### Table of mean nearest-neighbour distance and density for crystals of 5 elements

The following table gives the mean nearest-neighbour distance and density of 12 crystals of 5 elements. The values are results of PET-OMat-S calculations carried out in UPET 0.3.1. Unlike the other quantities, the mean atomic mass requires no calculation beyond the formula.

| crystal | structure | mean nearest-neighbour distance (Å) | density (g/cm³) | mean atomic mass (u) |
|---|---|---|---|---|
| KLaTaFeO6 | F-43m | 2.14 | 6.83 | 51 |
| CdHg5Te2Se2S2 | C2 | 2.69 | 7.04 | 133 |
| CsSnIBrCl | P4/mmm | 3.15 | 3.88 | 99 |
| Al2GaInSb2As2 | Pm | 2.58 | 4.64 | 79 |
| Zn4SiGe2SnN8 | P1 | 1.90 | 5.78 | 42 |
| Mn2Al2CoNiSi2 | P-4m2 | 2.43 | 6.24 | 42 |
| Zr2Hf2NbVN6 | P3m1 | 2.21 | 9.40 | 64 |
| AlGa2InAs2N2 | P3m1 | 2.17 | 5.22 | 57 |
| MgCuAgSiSe4 | I-4 | 2.42 | 4.66 | 67 |
| Al3Ga3Sb3As2P | P31m | 2.50 | 4.42 | 70 |
| Sc2Al2GaInN6 | C2 | 2.10 | 5.42 | 34 |
| VPb2Se2ClO8 | P2_1 | 1.93 | 5.62 | 56 |

The mean nearest-neighbour distance and the mean atomic mass broadly go together: crystals whose mean nearest-neighbour distance is larger mostly have a higher mean atomic mass. The tendency fails for Mn2Al2CoNiSi2 relative to AlGa2InAs2N2: the mean nearest-neighbour distance is larger for Mn2Al2CoNiSi2 (2.43 Å, as against 2.17 Å), whereas the mean atomic mass is lower (42 u, as against 57 u).